The table below holds the densities of states near the Fermi level of 14 crystals that contain nickel, obtained from r2SCAN calculations performed in GPAW. Mean atomic masses follow from the composition and are not outputs of the calculations.

| crystal | DOS within 0.2 eV of the Fermi level (states/eV per atom) | mean atomic mass (u) |
|---|---|---|
| NiIr3Si3Ge (Pm) | 0.24 | 99.03 |
| LaNi2Sn2 (I4/mmm) | 0.76 | 98.74 |
| In2NiCu2Ag3 (R3m) | 0.28 | 92.38 |
| Fe3Ni3Pt2 (P-4m2) | 0.68 | 91.72 |
| NiPd2MoGe2 (P-4m2) | 0.99 | 85.46 |
| Al3NiPt (P3m1) | 0.19 | 66.94 |
| Al3Ni2Pt (Fmm2) | 0.37 | 65.57 |
| NiRuSiGe (P2_1) | 0.20 | 65.12 |
| Al4Ni2IrRu (Pmm2) | 0.42 | 64.83 |
| NiPdSi2 (Pmn2_1) | 0.29 | 55.32 |
| Al3NiCuRh (Amm2) | 0.32 | 51.02 |
| CoNiSi2 (Pmn2_1) | 0.29 | 43.45 |
| NiSi (P2_13) | 0.31 | 43.39 |
| Al5Ni (P2/m) | 0.35 | 32.27 |

The density of states near the Fermi level spans from 0.19 states/eV per atom for Al3NiPt to 0.99 states/eV per atom for NiPd2MoGe2. The data give no clear link between the mean atomic mass and the density of states near the Fermi level. Crystals that contain silicon, 5 in number, average 0.27 states/eV per atom in density of states near the Fermi level, while the rest average 0.48 states/eV per atom. With similar mean atomic masses of 99.03 u and 98.74 u, NiIr3Si3Ge and LaNi2Sn2 still differ markedly in density of states near the Fermi level: 0.24 states/eV per atom against 0.76 states/eV per atom.